Crystals of space group Ia-3 and their volume per atom and density

Here we have 12 crystals of space group Ia-3, and for each of them the volume per atom and density as calculated with PET-MAD-S 1.6. The calculations were run in UPET.

```
crystal  volume per atom (Å³)  density (g/cm³)
C                        5.58            3.578
Al2O3                    8.78            3.855
Ga2O3                    9.95            6.258
Sc2O3                   11.88            3.856
In2O3                   13.09            7.042
Lu2O3                   13.80            9.577
Y2O3                    14.96            5.013
La2O3                   18.20            5.945
Si                      18.36            2.541
Ge                      21.20            5.688
Al                      23.04            1.944
Sn                      32.19            6.123
```

If we set the volume per atom against the density, no clear pattern emerges for these crystals. It is worth writing down the relation used throughout. The density is the mean atomic mass divided by the volume per atom, and with u and Å³ as units, multiplying by 1.6605 yields g/cm³. A close match in volume per atom does not guarantee one in density. La2O3 and Si, at 18.20 Å³ and 18.36 Å³, have densities of 5.945 g/cm³ and 2.541 g/cm³. The volume per atom spans from 5.58 Å³ for C up to 32.19 Å³ for Sn. If we change only one element and move it down its group, the volume per atom rises at each step: Al2O3 8.78 Å³, Ga2O3 9.95 Å³, In2O3 13.09 Å³.